### Calculated density of states near the Fermi level, mean nearest-neighbour distance, density and formation energy for crystals of space group R3m that contain germanium

Below you'll find 13 crystals of space group R3m that contain germanium with their density of states near the Fermi level, mean nearest-neighbour distance, density and formation energy. These are calculated values. The method was PBE, run in VASP 6.6.1.

```json
[
  {"crystal": "Pt4Si3Ge", "DOS within 0.2 eV of the Fermi level (states/eV per atom)": 0.2, "mean nearest-neighbour distance (Å)": 2.51, "density (g/cm³)": 12.519, "formation energy (eV/atom)": -0.48},
  {"crystal": "TaCoSi2Ge2", "DOS within 0.2 eV of the Fermi level (states/eV per atom)": 0.4, "mean nearest-neighbour distance (Å)": 2.39, "density (g/cm³)": 7.739, "formation energy (eV/atom)": -0.13},
  {"crystal": "ZnGeAsP", "DOS within 0.2 eV of the Fermi level (states/eV per atom)": 0.2, "mean nearest-neighbour distance (Å)": 2.41, "density (g/cm³)": 4.548, "formation energy (eV/atom)": -0.07},
  {"crystal": "Si2Ge5Sn3", "DOS within 0.2 eV of the Fermi level (states/eV per atom)": 0.1, "mean nearest-neighbour distance (Å)": 2.54, "density (g/cm³)": 4.825, "formation energy (eV/atom)": 0.09},
  {"crystal": "Ta4Ge3", "DOS within 0.2 eV of the Fermi level (states/eV per atom)": 0.8, "mean nearest-neighbour distance (Å)": 2.81, "density (g/cm³)": 12.851, "formation energy (eV/atom)": 0.09},
  {"crystal": "Si3Ge3Sn2", "DOS within 0.2 eV of the Fermi level (states/eV per atom)": 0.1, "mean nearest-neighbour distance (Å)": 2.49, "density (g/cm³)": 4.414, "formation energy (eV/atom)": 0.11},
  {"crystal": "Ge2SnPb", "DOS within 0.2 eV of the Fermi level (states/eV per atom)": 0.1, "mean nearest-neighbour distance (Å)": 2.72, "density (g/cm³)": 6.170, "formation energy (eV/atom)": 0.15},
  {"crystal": "NbGaGeC", "DOS within 0.2 eV of the Fermi level (states/eV per atom)": 0.4, "mean nearest-neighbour distance (Å)": 2.16, "density (g/cm³)": 5.901, "formation energy (eV/atom)": 0.26},
  {"crystal": "TaGaGeC", "DOS within 0.2 eV of the Fermi level (states/eV per atom)": 0.4, "mean nearest-neighbour distance (Å)": 2.16, "density (g/cm³)": 8.029, "formation energy (eV/atom)": 0.26},
  {"crystal": "VGaGeC", "DOS within 0.2 eV of the Fermi level (states/eV per atom)": 0.6, "mean nearest-neighbour distance (Å)": 2.11, "density (g/cm³)": 5.462, "formation energy (eV/atom)": 0.32},
  {"crystal": "CdGeN2", "DOS within 0.2 eV of the Fermi level (states/eV per atom)": 0.1, "mean nearest-neighbour distance (Å)": 1.95, "density (g/cm³)": 6.274, "formation energy (eV/atom)": 0.34},
  {"crystal": "Ge3Pb3C2", "DOS within 0.2 eV of the Fermi level (states/eV per atom)": 0.3, "mean nearest-neighbour distance (Å)": 2.31, "density (g/cm³)": 8.091, "formation energy (eV/atom)": 0.58},
  {"crystal": "GePbC2", "DOS within 0.2 eV of the Fermi level (states/eV per atom)": 0.3, "mean nearest-neighbour distance (Å)": 1.86, "density (g/cm³)": 6.932, "formation energy (eV/atom)": 0.94}
]
```

Mean nearest-neighbour distance and formation energy mostly move in opposite directions. Where the mean nearest-neighbour distance is larger, the formation energy is usually lower. Ge2SnPb is one case that doesn't fit. Its mean nearest-neighbour distance of 2.72 Å is larger than the 2.39 Å of TaCoSi2Ge2. Its formation energy of 0.15 eV/atom is higher than the -0.13 eV/atom of TaCoSi2Ge2.

The formation energy of GePbC2 is the highest here, 0.94 eV/atom. The formation energy of Pt4Si3Ge is the lowest, -0.48 eV/atom. The mean formation energy is 0.56 eV/atom for the 3 crystals that contain lead. It is 0.08 eV/atom for all others. With 2.51 Å and 2.49 Å, Pt4Si3Ge and Si3Ge3Sn2 are close in mean nearest-neighbour distance. In formation energy they are not, at -0.48 eV/atom against 0.11 eV/atom.